Crystals of space group Cm: calculated net spin moments per atom

We calculated the net spin moments per atom of 9 crystals of space group Cm with r2SCAN in VASP. The table gives the values. Structural relaxation had been carried out earlier with PBE+U, and the relaxed structures were used as given. The mean atomic mass in the table was not a result of the calculations but followed from the formula of each crystal.

| crystal | net moment per atom (μB) | mean atomic mass (u) |
|---|---|---|
| Cs5RbMn2O5 | 0.0 | 72.3 |
| Ba2In2CoO6 | 0.3 | 59.9 |
| MgV2Pb3O9 | 0.0 | 59.5 |
| ZnCo7O8 | 0.2 | 37.9 |
| Ti2Nb6VO21 | 0.0 | 34.7 |
| Mn4B3BiO10 | 0.0 | 34.5 |
| Sr2V6O13 | 0.4 | 32.8 |
| LiMn3O6 | 1.0 | 26.8 |
| Li4V3Cr5O16 | 0.6 | 24.9 |

Across the table, the mean atomic mass was generally lower for crystals whose net spin moment per atom was larger. Against this tendency, Ba2In2CoO6 had a larger net spin moment per atom than Mn4B3BiO10 (0.3 μB against 0.0 μB) but a mean atomic mass that was higher (59.9 u against 34.5 u).